Calculated substitution energy and maximum gap near the Fermi level of point defects in crystals that contain caesium

Calculated values of substitution energy and maximum gap near the Fermi level are given below for 7 point defects in crystals that contain caesium. All were obtained with PBEsol using GPAW.

| crystal | crystal structure | defect | substitution energy (eV) | max. gap near the Fermi level (eV) |
|---|---|---|---|---|
| Cs2PdCl4 | P4/mmm | Ga-doped, cell of 28 atoms | -0.67 | 1.516 |
| Cs4ZnCl6 | Im-3m | Br-doped, cell of 33 atoms | 0.27 | 3.452 |
| CsCdF3 | cubic perovskite | In-doped, cell of 35 atoms | 0.28 | 2.933 |
| CsCl | CsCl type | I-doped, cell of 32 atoms | 0.85 | 4.827 |
| CsAlO2 | I4_1/amd | Si-doped, −1% biaxial strain in the (001) plane, cell of 32 atoms | 2.84 | 4.411 |
| Cs2Mg2I3Br3 | P-6m2 | Ag-doped, cell of 30 atoms | 3.66 | 3.140 |
| Cs2SiF6 | Fm-3m | Ga-doped, cell of 36 atoms | 6.67 | 6.923 |

Among the crystals listed, Ga-doped Cs2SiF6 has the highest substitution energy, at 6.67 eV, and Ga-doped Cs2PdCl4 the lowest, at -0.67 eV. Where the substitution energy is higher, the maximum gap near the Fermi level is, as a rule, larger too. An exception is formed by Ag-doped Cs2Mg2I3Br3 and I-doped CsCl: the substitution energy of Ag-doped Cs2Mg2I3Br3 (3.66 eV) is higher than that of I-doped CsCl (0.85 eV), yet its maximum gap near the Fermi level (3.140 eV) is smaller than that of I-doped CsCl (4.827 eV). Averaged over the 3 crystals that contain chlorine, the substitution energy is 0.15 eV. For the other crystals the average is 3.36 eV.